## Data set: density and volume per atom of crystals of space group P3m1

The data set covers 8 crystals of space group P3m1. Their density and volume per atom are computed values, from PBEsol calculations run in VASP.

| crystal | density (g/cm³) | volume per atom (Å³) |
|---|---|---|
| Cd2SbBr | 5.20 | 34.1 |
| In4SbAsN2 | 6.32 | 22.5 |
| AlGaAuP3 | 5.26 | 20.3 |
| Al3In3P4N2 | 4.15 | 19.3 |
| ZrAlWC | 8.85 | 14.7 |
| ZrSi5SnC5 | 4.37 | 13.0 |
| TiNb3Co8 | 9.14 | 12.1 |
| Sc2GaBN4 | 4.06 | 11.6 |

Sorting by volume per atom does not bring the values of density into any recognisable order. Density equals the mean atomic mass divided by the volume per atom. With the mass in u and the volume in Å³, multiplying by 1.6605 gives g/cm³. Cd2SbBr has the largest volume per atom of all entries, at 34.1 Å³. At the other end is Sc2GaBN4, with 11.6 Å³.